Below you will find 9 films with (11-20) faces, each with its electron affinity, band gap and ionisation energy. These numbers were calculated, not measured: the method is AM05, and the program is Quantum ESPRESSO. A different method, PBEsol, was used earlier to relax the crystal structures.

```
crystal         crystal structure             film  electron affinity (eV)  band gap (eV)  ionisation energy (eV)
GaAlSb2(11-20)                R3m            8.7 Å                   4.013          0.643                   4.657
Si3Ge(11-20)                  R3m  5.8 Å, H-capped                   3.246          1.427                   4.674
In2SbAs(11-20)               P3m1            8.9 Å                   3.861          0.984                   4.845
ZnTe(11-20)              wurtzite            8.6 Å                   3.157          2.118                   5.275
GaInN2(11-20)                P3m1           10.1 Å                   4.547          0.798                   5.345
AlGa4P5(11-20)                R3m            7.7 Å                   4.192          1.163                   5.355
ZnSiN2(11-20)                 R3m            9.2 Å                   4.168          1.198                   5.366
CaMgTe2(11-20)               P3m1            9.5 Å                   2.810          2.584                   5.394
AlInP2(11-20)                 R3m            8.0 Å                   4.071          1.396                   5.467
```

Of all the crystals in the table, CaMgTe2(11-20) has the largest band gap, 2.584 eV, and GaAlSb2(11-20) has the smallest, 0.643 eV. Crystals with a larger electron affinity mostly have a smaller band gap. Here is one case that does not fit: the electron affinity is 4.192 eV for AlGa4P5(11-20) and 4.013 eV for GaAlSb2(11-20), while the band gap is 1.163 eV for AlGa4P5(11-20) and 0.643 eV for GaAlSb2(11-20), so AlGa4P5(11-20) has the larger band gap of the two. Likewise, ZnSiN2(11-20) has a larger electron affinity than In2SbAs(11-20) (4.168 eV and 3.861 eV), and still its band gap (1.198 eV) is larger than that of In2SbAs(11-20) (0.984 eV).